### Point defects in crystals that contain nickel, with calculated distance to the site's neighbours and change in volume per atom

Using UPET 0.3.1 and PET-OMat-S, the distance to the site's neighbours and change in volume per atom were calculated for 12 point defects in crystals that contain nickel. The results are tabulated below.

```
crystal      crystal structure                      defect  mean distance to neighbours (Å)  change in volume (%)
Co3Ni2Si10                C2/m  Al-doped, cell of 45 atoms                             2.39                  0.42
HfNi2Si2                I4/mmm  Al-doped, cell of 25 atoms                             2.42                  1.38
ZrNi5                    F-43m                       5% Pd                             2.45                  1.98
NiCu                   WC type  Fe-doped, cell of 36 atoms                             2.52                  0.36
AlNi                 CsCl type                      25% Cr                             2.52                  2.56
GaNi6Si                 P4/mmm                    8.33% Pt                             2.54                  3.60
Ni                         hcp                    4.17% Pt                             2.54                  2.16
MnFeCo3Ni3                P4mm                    16.7% Pd                             2.55                  3.24
NiPtSi2                 Pmn2_1                      25% Fe                             2.57                 -0.51
MnFe2Ni5Pd4               Pmm2                      20% Co                             2.59                 -0.07
TiNi3As4                 P-3m1  Hf-doped, cell of 32 atoms                             2.72                  1.11
NiCuAgSn                    Pm                      25% In                             2.93                  3.97
```

The changes in volume per atom range from -0.51 % for NiPtSi2 with 25% Fe to 3.97 % for NiCuAgSn with 25% In. In this set of crystals, the distance to the site's neighbours shows no clear dependence on the change in volume per atom.